### Crystals that contain vanadium: calculated density, formation energy and volume per atom

We calculate the density, formation energy and volume per atom of 12 crystals that contain vanadium with vdW-DF-cx in SIESTA, and the table below gives the results. Unlike the other columns, the mean atomic mass follows directly from the formula. These calculations leave open whether every crystal here can be made. Some of them exist only on paper.

```
crystal       structure  density (g/cm³)  formation energy (eV/atom)  mean atomic mass (u)  volume per atom (Å³)
TaVW2            P4/mmm           15.986                      -0.050                   150                  15.6
Ta2VN3              P-6           11.824                      -1.490                    76                  10.6
TaVWP3               Cm            9.678                      -0.762                    85                  14.5
TaVSi2Ge2            C2            8.170                      -0.286                    72                  14.7
V2MnNi           P4/mmm            7.633                      -0.157                    54                  11.7
BiVO4              Cmmm            6.871                      -1.797                    54                  13.0
VCoSi      half-Heusler            5.832                      -0.575                    46                  13.1
NbVSi2             Immm            5.797                      -0.338                    50                  14.3
VInP2I2           P-6m2            5.191                      -0.382                    80                  25.7
VSnS4              P2/m            4.144                      -0.774                    50                  19.9
VMoCl6            P-31m            3.156                      -1.273                    45                  23.7
ScVCl6            P-31m            2.585                      -1.934                    39                  24.8
```

The density is highest for TaVW2, at 15.986 g/cm³, and lowest for ScVCl6, at 2.585 g/cm³. Crystals with a higher density mostly have a higher mean atomic mass as well.

V2MnNi and VInP2I2 go against this tendency: V2MnNi has the higher density (7.633 g/cm³ against 5.191 g/cm³), yet its mean atomic mass is lower, 54 u against 80 u. VInP2I2 is less dense than V2MnNi despite its heavier atoms. The reason is the volume per atom, which is 25.7 Å³ for VInP2I2 and 11.7 Å³ for V2MnNi. For the remaining crystals the mean density is 5.151 g/cm³, while for the 4 that contain tantalum it is 11.415 g/cm³.